### Results for crystals of space group P-3m1: minimum optical phonon frequency and band gap

For 8 crystals of space group P-3m1, the minimum optical phonon frequency and band gap were calculated with PBE using GPAW, and the results are given below.

| crystal | min. optical phonon at Γ (cm⁻¹) | band gap (eV) |
|---|---|---|
| TiMnSb2 | 126.92 | 0.0 |
| Hf2TiC3 | 122.26 | 0.0 |
| Mg2ZnN2 | 76.99 | 0.6 |
| Mg2PbSe3 | 54.56 | 1.0 |
| MgPb2Se2S | 44.07 | 0.6 |
| Rb2PtC2 | 34.30 | 1.1 |
| RbLiCu2Te2 | 25.94 | 0.7 |
| Cs2PdC2 | 25.79 | 1.7 |

Crystals with a larger band gap mostly have a lower minimum optical phonon frequency, though not without exception. Against this tendency, Mg2PbSe3 combines a larger band gap than MgPb2Se2S (1.0 eV against 0.6 eV) with a minimum optical phonon frequency that is higher (54.56 cm⁻¹ against 44.07 cm⁻¹).

Band gaps from PBE are usually lower than the measured ones.